Calculated Young's modulus, elastic constant C12 and elastic constant C33 for crystals that contain lithium

The table summarizes the Young's modulus, elastic constant C12 and elastic constant C33 computed for 13 crystals that contain lithium, using the PET-OMAD-S method as implemented in UPET.

| crystal | Young's modulus (GPa) | C12 (GPa) | C33 (GPa) |
|---|---|---|---|
| Li4HgRh2Si (R3m) | 77.9 | 70.40 | 154.02 |
| Li2HfF6 (P-31m) | 92.9 | 29.70 | 116.54 |
| Li3P (P6_3/mmc) | 79.7 | 21.87 | 109.70 |
| BaLi4N2 (I4_1/amd) | 60.2 | 1.11 | 108.42 |
| NaCa6LiN2 (P-6m2) | 19.4 | 14.32 | 100.34 |
| Li2Mg3As2S (P4/mmm) | 66.7 | 51.79 | 98.45 |
| Li4Ag2PbBi (R3m) | 40.5 | 30.45 | 92.09 |
| LiCuSb (P6_3mc) | 64.6 | 53.65 | 86.39 |
| Li3GaIn (R3m) | 61.4 | 17.60 | 85.10 |
| LiAlS2 (I-42d) | 55.8 | 29.23 | 64.24 |
| LiLaAg2 (P4/mmm) | 40.6 | 17.73 | 60.14 |
| KLiO (I4/mmm) | 23.3 | 26.08 | 53.26 |
| LiInTe2 (I-42d) | 31.1 | 21.09 | 39.71 |

The upper end of the Young's modulus range is occupied by Li2HfF6 (92.9 GPa) and the lower end by NaCa6LiN2 (19.4 GPa). A broad positive correlation between elastic constant C33 and Young's modulus is observed, with a higher elastic constant C33 mostly going together with a higher Young's modulus. This tendency is not followed by NaCa6LiN2 and LiAlS2. Although the elastic constant C33 of NaCa6LiN2 is higher (100.34 GPa against 64.24 GPa), its Young's modulus of 19.4 GPa is lower than the 55.8 GPa of LiAlS2. NaCa6LiN2 and Li2Mg3As2S have nearly the same elastic constant C33 (100.34 GPa and 98.45 GPa) but clearly different Young's moduli (19.4 GPa and 66.7 GPa).